In what follows, 6 crystals of space group P222 are compared by their lattice parameter c, band gap, lattice parameter b and mean nearest-neighbour distance, all calculated with PBE+D3(BJ) in VASP 6.6.1.

| crystal | c (Å) | band gap (eV) | b (Å) | mean nearest-neighbour distance (Å) |
|---|---|---|---|---|
| Al2AsPO8 | 7.2391 | 3.491 | 5.05 | 1.68 |
| Al2SbPO8 | 6.9278 | 2.810 | 5.38 | 1.73 |
| Al2AsNO8 | 7.5376 | 2.791 | 5.06 | 1.61 |
| AlPS4 | 9.2045 | 2.506 | 5.64 | 2.10 |
| Al2SbAsO8 | 6.6785 | 2.499 | 5.38 | 1.80 |
| Al2BiPO8 | 6.9166 | 1.534 | 5.57 | 1.74 |

At the top of the range in mean nearest-neighbour distance stands AlPS4 with 2.10 Å, while Al2AsNO8, with 1.61 Å, sits at the bottom. Where the mean nearest-neighbour distance is larger, the lattice parameter b is usually larger too.

An exception appears with Al2AsPO8 and Al2AsNO8. Although Al2AsPO8 has the larger mean nearest-neighbour distance (1.68 Å against 1.61 Å), its lattice parameter b of 5.05 Å is smaller than the 5.06 Å of Al2AsNO8. Going down the group in the series Al2AsPO8 1.68 Å, Al2SbPO8 1.73 Å, Al2BiPO8 1.74 Å, the mean nearest-neighbour distance increases throughout.